I calculated the maximum gap near the Fermi level, distance to the site's neighbours and change in volume per atom of 8 point defects in crystals that contain oxygen with HSE06, using the unnamed code, and collected the results in the table below.

| crystal | crystal structure | defect | max. gap near the Fermi level (eV) | mean distance to neighbours (Å) | change in volume (%) |
|---|---|---|---|---|---|
| LaVO4 | P2_1/c | P-doped, cell of 24 atoms | 2.145 | 1.715 | 6.20 |
| HfSiO4 | I4_1/amd | W-doped, cell of 48 atoms | 3.432 | 1.866 | 2.29 |
| WO3 | P6/mmm | Te-doped, cell of 24 atoms | 1.823 | 1.897 | -0.75 |
| ZrO2 | P2_1/c | Sn-doped, cell of 24 atoms | 5.112 | 2.158 | 0.13 |
| In2O3 | R-3c | 3.57% Au | 1.649 | 2.209 | 0.10 |
| BaWO4 | I4_1/a | 3.12% Se | 4.326 | 2.307 | 3.34 |
| Li2O | antifluorite | K-doped, cell of 48 atoms | 6.662 | 2.335 | 6.51 |
| CaWO4 | I4_1/a | 12.5% Ba | 5.881 | 2.655 | 3.59 |

The change in volume per atom is largest for K-doped Li2O, at 6.51 %, and smallest for Te-doped WO3, at -0.75 %. On the whole, a larger change in volume per atom goes with a larger maximum gap near the Fermi level in this table. Against this tendency, the maximum gap near the Fermi level of P-doped LaVO4 (2.145 eV) is smaller than that of Sn-doped ZrO2 (5.112 eV), although P-doped LaVO4 has a larger change in volume per atom (6.20 % against 0.13 %).